### Calculated change in volume per atom, distance to the site's neighbours, density of states near the Fermi level and maximum atomic spin moment of gadolinium-doped crystals

For 6 gadolinium-doped crystals, the change in volume per atom, distance to the site's neighbours, density of states near the Fermi level and maximum atomic spin moment were calculated with PBEsol, using the unnamed plane-wave code. The values are collected below.

| crystal | crystal structure | defect | change in volume (%) | mean distance to neighbours (Å) | DOS within 0.4 eV of the Fermi level (states/eV per atom) | max. spin moment of an atom (μB) |
|---|---|---|---|---|---|---|
| Ta | bcc | Gd-doped, cell of 32 atoms | 1.2 | 2.921 | 1.28 | 6.97 |
| WSi2 | I4/mmm | Gd-doped, cell of 27 atoms | 3.8 | 2.717 | 0.21 | 6.92 |
| Rh | fcc | Gd-doped, cell of 27 atoms | 2.5 | 2.730 | 1.38 | 6.83 |
| HfN | rock salt | Gd-doped, cell of 32 atoms | 1.5 | 2.336 | 0.30 | 6.67 |
| MoN | P6_3/mmc | Gd-doped, cell of 32 atoms | 2.3 | 2.312 | 0.40 | 6.62 |
| TiN | rock salt | Gd-doped, cell of 32 atoms | 3.5 | 2.240 | 0.39 | 6.60 |

The maximum atomic spin moment is largest for Gd-doped Ta (6.97 μB) and smallest for Gd-doped TiN (6.60 μB). In most cases a crystal whose distance to the site's neighbours is larger than another's also has a maximum atomic spin moment that is larger. One case against the tendency: Gd-doped Rh has a distance to the site's neighbours of 2.730 Å and Gd-doped WSi2 one of 2.717 Å, but the maximum atomic spin moment of Gd-doped Rh (6.83 μB) is smaller than that of Gd-doped WSi2 (6.92 μB). The 3 crystals that contain nitrogen have a mean maximum atomic spin moment of 6.63 μB, the others one of 6.91 μB.